**Crystals of space group P-4m2 that contain sulfur: formation energy and band gap**

This data set lists the formation energy and band gap of 10 crystals of space group P-4m2 that contain sulfur. All values were calculated with PBEsol in Quantum ESPRESSO 7.5. PBEsol tends to give band gaps smaller than those measured.

```
crystal	formation energy (eV/atom)	band gap (eV)
Pb2SeS	-0.2877	0.3
Cd4TeS3	-0.5372	0.5
Cd4Se3S	-0.5701	0.5
ZnSnS2	-0.3920	0.0
ZrTiS4	-1.2118	0.2
Zr2SiGeS2	-1.3139	0.0
ZrHf3S8	-1.4087	0.6
ZrSnS4	-0.8364	0.0
Y2Ti2S3O3	-2.2756	0.0
Zn2SeS	-0.7350	1.6
```

Across these entries, formation energy does not follow band gap in any obvious way. Across the set, formation energy ranges from -2.2756 eV/atom for Y2Ti2S3O3 to -0.2877 eV/atom for Pb2SeS.